## Table of band gap, effective hole mass and volume per atom: crystals of three elements

For 13 crystals of three elements, the band gap, effective hole mass and volume per atom were calculated with rSCAN, using VASP. The values are collected below.

| crystal | band gap (eV) | hole mass (mₑ) | volume per atom (Å³) |
|---|---|---|---|
| Zr2HfO6 (P-3m1) | 3.93 | 0.716 | 10.82 |
| SrHfO3 (I4/mcm) | 4.66 | 2.173 | 13.53 |
| Al3As2P (P3m1) | 1.71 | 0.298 | 22.01 |
| Ga4As3P (Amm2) | 1.16 | 0.143 | 22.11 |
| AlGa2As3 (Imm2) | 1.40 | 0.168 | 22.84 |
| Al3Sb2As (I-4m2) | 1.28 | 0.211 | 27.19 |
| BiTeF (P6_3mc) | 1.42 | 0.505 | 27.80 |
| KLaS2 (R-3m) | 3.00 | 0.830 | 29.04 |
| Cd4HgSe5 (I-4m2) | 0.60 | 0.165 | 29.04 |
| CaPbP2 (I-42d) | 1.06 | 0.523 | 29.41 |
| Al3InSb4 (R3m) | 1.12 | 0.176 | 30.89 |
| SrSn3Te4 (Pm-3m) | 0.36 | 0.051 | 33.87 |
| Ba2SbCl (R-3m) | 1.11 | 0.711 | 40.14 |

Crystals with a larger band gap mostly have a larger effective hole mass as well, though not in every case. Compare AlGa2As3 and CaPbP2: the band gap is 1.40 eV for AlGa2As3 and 1.06 eV for CaPbP2, while the effective hole mass is 0.168 mₑ and 0.523 mₑ. So here the larger band gap goes with the smaller effective hole mass. The effective hole mass is largest for SrHfO3 (2.173 mₑ) and smallest for SrSn3Te4 (0.051 mₑ).